For 7 crystals of space group R-3m, the table gives the formation energy and volume per atom as calculated with PBEsol. The calculations were run in Quantum ESPRESSO. No calculation is involved in the mean atomic mass, which is obtained from the formula.

```
crystal	mean atomic mass (u)	formation energy (eV/atom)	volume per atom (Å³)
MgGeO2	32.23	-1.67	11.27
KTlO2	68.87	-1.11	15.54
Li4BrN	20.28	-0.86	13.40
CoPtSi4	61.06	-0.55	14.08
NaBiTe2	121.79	-0.53	32.05
MgMn2Ni4Si	49.63	-0.23	11.74
Mo2As2O	71.55	-0.17	19.53
```

The volume per atom mostly follows the mean atomic mass, so that a higher mean atomic mass tends to come with a larger volume per atom. Li4BrN and MgGeO2 are one counterexample. The mean atomic mass of MgGeO2 (32.23 u) is higher than that of Li4BrN (20.28 u), but the volume per atom of MgGeO2 (11.27 Å³) is smaller than that of Li4BrN (13.40 Å³). At 32.05 Å³, the volume per atom of NaBiTe2 is the largest in this set, while MgGeO2 has the smallest volume per atom, 11.27 Å³.